Computed densities of states near the Fermi level, crystals that contain silicon

The densities of states near the Fermi level shown here were calculated for 11 crystals that contain silicon with VASP at the PBE level. All structures were taken from an earlier relaxation with PBEsol. The mean atomic mass is not a calculated result. It follows from the chemical formula.

```
crystal            DOS within 0.2 eV of the Fermi level (states/eV per atom)  mean atomic mass (u)
Pd3Ir3Si2Ge (P-6)                                                       0.66                 113.9
HfTaSiC (R3m)                                                           0.56                  99.9
W2MoSi3Ge3 (Cm)                                                         0.15                  85.1
HfSi2 (Cmcm)                                                            0.23                  78.2
PdSi (Pnma)                                                             0.24                  67.3
Ni2SiGe (P2_1)                                                          0.36                  54.5
ZrFe2Si2 (I4/mmm)                                                       0.80                  51.8
Si3Sn (Pmma)                                                            0.15                  50.7
ScCo2Si2 (I4/mmm)                                                       0.50                  43.8
NiSi (Pmmn)                                                             0.27                  43.4
CoNiRuSi6 (Imm2)                                                        0.35                  43.0
```

No consistent trend connects the densities of states near the Fermi level to the mean atomic masses in this set.